Using VASP with r2SCAN, we computed the volume per atom, minimum direct gap, minimum optical phonon frequency and density of 12 crystals that contain mercury. The table gives the values.

| crystal | volume per atom (Å³) | minimum direct gap (eV) | min. optical phonon at Γ (cm⁻¹) | density (g/cm³) |
|---|---|---|---|---|
| HgCdSe2 (Cm) | 29.324 | 0.2 | 19.0 | 6.667 |
| SrHgO2 (R-3m) | 20.407 | 3.3 | 92.0 | 6.514 |
| CdHgS2 (P-4m2) | 25.823 | 0.6 | 31.0 | 6.063 |
| MgHgTeSe (P3m1) | 31.428 | 0.3 | 26.4 | 5.699 |
| MgHgTeSe (Pmm2) | 31.086 | 0.8 | 26.6 | 5.762 |
| BaHgO2 (R-3m) | 23.920 | 3.1 | 75.6 | 6.420 |
| Cd2HgTe3 (I-4m2) | 35.382 | 0.5 | 24.0 | 6.322 |
| CdHgS2 (R3m) | 25.805 | 0.5 | 28.5 | 6.067 |
| Cu2HgSiSe4 (I-42m) | 22.553 | 0.2 | 35.2 | 6.182 |
| Cd3HgS4 (P3m1) | 25.649 | 0.9 | 24.4 | 5.390 |
| Cu2HgSiTe4 (I-42m) | 28.020 | 0.3 | 36.7 | 6.416 |
| Cd3HgTe4 (P3m1) | 35.370 | 0.6 | 19.8 | 6.152 |

The minimum optical phonon frequency and the volume per atom mostly moved in opposite directions: where the minimum optical phonon frequency was higher, the volume per atom was usually smaller. Cu2HgSiTe4 and Cd3HgS4 went against the tendency. The minimum optical phonon frequency was higher for Cu2HgSiTe4 (36.7 cm⁻¹) than for Cd3HgS4 (24.4 cm⁻¹), while the volume per atom of Cu2HgSiTe4 (28.020 Å³) was larger than that of Cd3HgS4 (25.649 Å³). The 6 crystals that contain cadmium had a mean minimum optical phonon frequency of 24.4 cm⁻¹, the others one of 48.8 cm⁻¹. The minimum optical phonon frequency was highest for SrHgO2 (92.0 cm⁻¹) and lowest for HgCdSe2 (19.0 cm⁻¹). Although their minimum optical phonon frequencies were close, 24.0 cm⁻¹ for Cd2HgTe3 and 24.4 cm⁻¹ for Cd3HgS4, the volume per atom differed clearly: 35.382 Å³ against 25.649 Å³.